For 15 crystals of space group P6_3/mmc we calculated density and volume per atom with PBE, using the unnamed code, and collected the results in the table. Unlike the other columns, the mean atomic mass comes from the formula and was not calculated.

```
crystal  density (g/cm³)  mean atomic mass (u)  volume per atom (Å³)
KMgF3               2.53                  24.1                  15.8
CaB3                2.66                  18.1                  11.3
ZrC3                4.54                  31.8                  11.6
AlGaN               4.68                  36.9                  13.1
Sc4BSb3             5.04                  69.5                  22.9
I                   5.26                 126.9                  40.1
MoTe2               7.00                 117.0                  27.8
NiSbH               7.88                  60.5                  12.7
Ce                  8.63                 140.1                  27.0
TaGaMo3             9.63                 107.7                  18.6
Mo2Bi              10.63                 133.6                  20.9
Ru3Mo2             11.27                  99.0                  14.6
TaRu4              13.22                 117.0                  14.7
Rh4Ir              14.09                 120.8                  14.2
Ta3Cd              14.50                 163.8                  18.8
```

- In most pairs, the crystal with the higher density also has the higher mean atomic mass.
- Ru3Mo2 and I go against this. The density is 11.27 g/cm³ for Ru3Mo2 and 5.26 g/cm³ for I, while the mean atomic mass is 99.0 u for Ru3Mo2 and 126.9 u for I, so Ru3Mo2 has the lower mean atomic mass despite its higher density.
- Although the atoms of I are heavier, it is the less dense of the two, because its volume per atom is 40.1 Å³ compared with 14.6 Å³ for Ru3Mo2.
- The density ranges from 2.53 g/cm³ for KMgF3 up to 14.50 g/cm³ for Ta3Cd.
- Averaged over the 3 crystals that contain tantalum, the density is 12.45 g/cm³, against 7.02 g/cm³ for the rest.